# Lattice parameter b, lattice parameter c and formation energy across crystals of space group Pmmm

For 8 crystals of space group Pmmm, the table gives the lattice parameter b, lattice parameter c and formation energy as calculated with MS2 in VASP.

\begin{tabular}{lrrr}
\hline
crystal & b (Å) & c (Å) & formation energy (eV/atom) \\
\hline
Mg3SnTe2Se2 & 5.924 & 8.212 & -0.8367 \\
CsSnIBrCl & 5.866 & 6.237 & -1.2909 \\
Mg3CdTe2Se2 & 5.708 & 8.162 & -0.8694 \\
Mg3HgTe2Se2 & 5.654 & 8.253 & -0.7699 \\
Mg3PtTe2Se2 & 5.586 & 7.984 & -0.6736 \\
Ta3Nb5 & 4.639 & 9.340 & -0.0004 \\
Ta3W5 & 4.495 & 9.029 & -0.0736 \\
Ta3Mo5 & 4.483 & 9.074 & -0.1208 \\
\hline
\end{tabular}

The lattice parameter c and the formation energy follow a common tendency, with a larger lattice parameter c generally going with a higher formation energy. Compared with Mg3PtTe2Se2, Mg3SnTe2Se2 has a larger lattice parameter c (8.212 Å against 7.984 Å) but a lower formation energy (−0.8367 eV/atom against −0.6736 eV/atom), contrary to the trend.